## Ionisation energy, mean nearest-neighbour distance, band gap and surface energy across films that contain indium

The table collects PBE results from Quantum ESPRESSO 7.5 for the ionisation energy, mean nearest-neighbour distance, band gap and surface energy of 12 films that contain indium.

```
crystal	crystal structure	film	ionisation energy (eV)	mean nearest-neighbour distance (Å)	band gap (eV)	surface energy (J/m²)
In2SeS(100)	Pmn2_1	8.2 Å	5.696	2.54	1.31	0.399
AlGa2In2P5(11-20)	R3m	4.0 Å	5.635	2.37	1.96	0.510
GaInP2(11-20)	P3m1	8.1 Å	5.432	2.41	1.66	0.507
In4AsP2N(11-20)	R3m	4.1 Å	5.345	2.37	1.50	0.322
In2SbP(11-20)	P3m1	4.4 Å	5.221	2.59	1.64	0.277
Al3GaIn2N6(10-10)	P31m	14.8 Å	5.191	1.93	1.30	1.471
InCuSe2(110)	I-42d	6.2 Å	5.151	2.44	0.82	0.302
GaInAsP(010)	Cm	10.3 Å	5.023	2.45	0.98	0.539
In2SbAs(11-20)	P3m1	9.1 Å	4.890	2.71	0.87	0.295
Sc4InN5(001)	I4/m	9.1 Å	3.945	2.21	1.19	1.052
Sc2AlInN4(010)	C2/m	6.4 Å	3.936	2.02	0.49	1.926
YSc2In2N5(110)	I4mm	4.7 Å	3.712	2.22	0.19	0.825
```

A higher ionisation energy largely goes together with a larger band gap, though not for every pair of crystals. InCuSe2(110) departs from this trend: its ionisation energy is higher than that of Sc4InN5(001) (5.151 eV against 3.945 eV), yet its band gap is smaller (0.82 eV against 1.19 eV). The comparison of In2SeS(100) with GaInP2(11-20) yields another exception. Here In2SeS(100) shows the higher ionisation energy, 5.696 eV against 5.432 eV, and nonetheless its band gap is smaller, 1.31 eV against 1.66 eV. In2SbP(11-20) and InCuSe2(110) have nearly the same ionisation energy (5.221 eV and 5.151 eV), but their band gap differs clearly (1.64 eV against 0.82 eV). The ionisation energy ranges from 3.712 eV for YSc2In2N5(110) to 5.696 eV for In2SeS(100).